Minimum optical phonon frequency, volume per atom, maximum zone-centre phonon frequency without LO shift and density of 17 crystals of space group C2/m that contain bismuth, from SevenNet-0 calculations in SevenNet 0.13.0.

| crystal | min. optical phonon at Γ (cm⁻¹) | volume per atom (Å³) | max. phonon at Γ, no LO shift (cm⁻¹) | density (g/cm³) |
|---|---|---|---|---|
| Sc6InBiN8 | 99.50 | 12.172 | 563.4 | 6.016 |
| NaBiO3 | 88.40 | 15.795 | 529.0 | 5.887 |
| In2Co3Bi2 | 70.77 | 19.232 | 191.1 | 10.168 |
| In2Ni3Bi2 | 45.72 | 19.588 | 194.0 | 9.975 |
| NiBi2 | 40.30 | 23.941 | 177.7 | 11.020 |
| MnBiS2Cl | 32.98 | 22.857 | 274.1 | 5.281 |
| Ba2SrCaAg4Bi4 | 28.97 | 31.617 | 121.5 | 7.308 |
| CaYbMg4Bi4 | 27.31 | 30.814 | 219.4 | 6.177 |
| Ba2Na4SrCaBi4 | 25.98 | 34.319 | 156.8 | 5.364 |
| SrYbMg4Bi4 | 25.50 | 31.821 | 217.9 | 6.230 |
| Ba2SrCaCu4Bi4 | 23.99 | 28.974 | 144.8 | 7.128 |
| Bi4AsTe4I | 11.73 | 35.792 | 132.4 | 7.183 |
| Bi4PBrO4 | −35.62 | 18.985 | 432.7 | 8.841 |
| Y4NbBi2SbS14 | −71.04 | 24.486 | 375.6 | 4.430 |
| Mg2Bi2O7 | −125.24 | 15.601 | 718.0 | 5.598 |
| Li3Al2Bi2 | −128.21 | 23.455 | 334.0 | 4.983 |
| Bi4INO4 | −208.03 | 19.645 | 476.0 | 8.798 |

Mg2Bi2O7 tops the table in maximum zone-centre phonon frequency without LO shift with 718.0 cm⁻¹, and Ba2SrCaAg4Bi4 comes last with 121.5 cm⁻¹. Maximum zone-centre phonon frequency without LO shift tends to fall as volume per atom rises in this table. For Y4NbBi2SbS14 the volume per atom is larger than for In2Co3Bi2 (24.486 Å³, 19.232 Å³), but the maximum zone-centre phonon frequency without LO shift is higher (375.6 cm⁻¹, 191.1 cm⁻¹). CaYbMg4Bi4 and NiBi2 are a further exception: CaYbMg4Bi4 has the larger volume per atom (30.814 Å³ against 23.941 Å³), yet its maximum zone-centre phonon frequency without LO shift is higher (219.4 cm⁻¹ against 177.7 cm⁻¹). Mean maximum zone-centre phonon frequency without LO shift: 538.9 cm⁻¹ for the 4 crystals that contain oxygen, 238.7 cm⁻¹ for the rest. Any negative frequency in the table represents an imaginary phonon mode, meaning that the structure cannot be stable in this form.